Crystals that contain manganese: shear modulus and minimum optical phonon frequency

The table below has 12 crystals that contain manganese in it. The columns are shear modulus and minimum optical phonon frequency. None of it is measured. It all comes from MACE-MPA-0 runs in MACE 0.3.16.

| crystal | structure | shear modulus (GPa) | min. optical phonon at Γ (cm⁻¹) |
|---|---|---|---|
| NaMn2InTe4 | I-42m | 7.92 | 44 |
| Mn4TeSe3 | Pmm2 | 24.37 | 56 |
| MnFe2Pt | P-6m2 | 50.47 | 63 |
| MnFeCo9Pt | P3m1 | 83.27 | 81 |
| Mn6AlAuC2 | P4/mmm | 86.31 | 91 |
| MnFe2Ni7Ru2 | Pmmm | 106.44 | 100 |
| MnCoTeSe | P3m1 | 27.61 | 103 |
| Mn2PdPt | Pmmm | 50.64 | 104 |
| Mn2FeNi | P4/mmm | 63.93 | 104 |
| MnFeNi6 | Pmm2 | 83.42 | 127 |
| MnFe3Ni2B6 | Amm2 | 141.77 | 150 |
| MnCr2B2 | P4/mbm | 187.63 | 162 |

Now compare the shear modulus with the minimum optical phonon frequency. A higher shear modulus mostly comes with a higher minimum optical phonon frequency. But look at Mn6AlAuC2 and Mn2PdPt. Mn6AlAuC2 has the higher shear modulus, 86.31 GPa against 50.64 GPa. Yet its minimum optical phonon frequency is lower: 91 cm⁻¹ against 104 cm⁻¹.